## Films that contain titanium compared by work function, density of states near the Fermi level and surface energy

GPAW calculations at the PBEsol level gave the work function, density of states near the Fermi level and surface energy of the 14 films that contain titanium listed here.

```
crystal           crystal structure    film  work function (eV)  DOS within 0.2 eV of the Fermi level (states/eV per atom)  surface energy (J/m²)
YTiGe(100)                   P4/nmm   8.0 Å                 3.5                                                       1.30                  1.718
TiRuGe(001)                  P4/nmm  12.1 Å                 3.9                                                       0.47                  1.046
TiSi2(100)                     Fddd   7.1 Å                 4.0                                                       0.64                  2.354
Ti2AlPt2As(100)              Pmn2_1   7.7 Å                 4.4                                                       0.87                  1.984
TiAu2(110)                   I4/mmm  12.1 Å                 4.7                                                       0.74                  1.404
TiAl2(001)                     Cmcm   3.8 Å                 4.1                                                       1.31                  1.858
TiAl4W(010)                    Amm2   3.8 Å                 4.4                                                       0.86                  1.963
TiCoSi(100)                    Pnma  12.1 Å                 4.9                                                       0.91                  2.963
Ti2NiIrSi2(100)              Pmn2_1   7.4 Å                 4.6                                                       0.84                  2.737
TiMo2Si6(001)                  C222   6.5 Å                 4.3                                                       0.56                  2.337
HfTiNbN3(110)                  I4mm   6.6 Å                 2.7                                                       0.46                  1.572
Ti4AlCdC2(11-20)              P-6m2   6.1 Å                 3.4                                                       0.88                  2.440
TiVO4(010)                     Cmmm   6.5 Å                 5.2                                                       0.24                  0.339
TiNiGe2(100)                 Pmn2_1   5.8 Å                 4.5                                                       0.79                  1.322
```

No clear trend links density of states near the Fermi level and work function across these crystals. Ti2AlPt2As(100) (0.87 states/eV per atom) and Ti4AlCdC2(11-20) (0.88 states/eV per atom) nearly match in density of states near the Fermi level. In work function they differ clearly, 4.4 eV against 3.4 eV.